How crystals that contain zinc compare in minimum direct gaps

For 6 crystals that contain zinc, we calculate the minimum direct gaps with GLLB-SC, running the calculations in GPAW 26.7.0, and collect the results in the table below. A prior relaxation with PBE fixes the crystal structures used here. One column, the mean atomic mass, stands apart: the formula determines it, not the calculations.

| crystal | structure | mean atomic mass (u) | minimum direct gap (eV) |
|---|---|---|---|
| MgZn3O4 | Cm | 36 | 3.130 |
| Zn8SeS7 | P3m1 | 52 | 2.664 |
| Mg2Zn2Te3Se | Pmm2 | 80 | 2.300 |
| ZnCl2 | rutile | 45 | 5.119 |
| ZnHgS2 | R3m | 83 | 1.145 |
| ZnS | P3m1 | 49 | 3.484 |

Crystals with a higher mean atomic mass mostly have a smaller minimum direct gap. The trend does not hold for ZnCl2 and MgZn3O4. The mean atomic mass of ZnCl2 (45 u) exceeds that of MgZn3O4 (36 u), while the minimum direct gap of ZnCl2 (5.119 eV) is larger than the 3.130 eV of MgZn3O4. ZnCl2 has the largest minimum direct gap in the table, 5.119 eV, while ZnHgS2 has the smallest, 1.145 eV.